Here are the ionisation energy and minimum direct gap I calculated for 9 films that contain selenium, using PBE as implemented in GPAW. For the structures, I took the ones previously relaxed with r2SCAN.

\begin{tabular}{lrrrr}
\hline
crystal & crystal structure & film & ionisation energy (eV) & minimum direct gap (eV) \\
\hline
Zn2BeSeS2(010) & Imm2 & 16.7 Å & 5.8 & 2.64 \\
MgHgTeSe(11-20) & R3m & 4.4 Å & 5.6 & 2.22 \\
MgCd2Te2Se(010) & Cm & 6.7 Å & 5.5 & 1.84 \\
ZnCdSe2(11-20) & P3m1 & 8.2 Å & 5.8 & 1.82 \\
GeSnSeS(11-20) & R3m & 8.0 Å & 4.6 & 1.18 \\
PbSe(110) & rock salt & 8.8 Å & 4.4 & 1.17 \\
TlSe(101) & I4/mcm & 5.4 Å & 5.2 & 0.94 \\
SnPbTeSe(100) & P4/nmm & 6.6 Å & 4.3 & 0.62 \\
SnSe(001) & rock salt & 9.0 Å & 4.0 & 0.32 \\
\hline
\end{tabular}

The mean ionisation energy is 4.3 eV for the 3 crystals that contain tin and 5.4 eV for all the others. The minimum direct gap follows the ionisation energy fairly well, in the sense that crystals whose ionisation energy is higher mostly have a larger minimum direct gap too. Not every pair fits, though. ZnCdSe2(11-20) has an ionisation energy of 5.8 eV and MgHgTeSe(11-20) one of 5.6 eV, so ZnCdSe2(11-20) is the one with the higher ionisation energy, and still its minimum direct gap of 1.82 eV is smaller than the 2.22 eV of MgHgTeSe(11-20).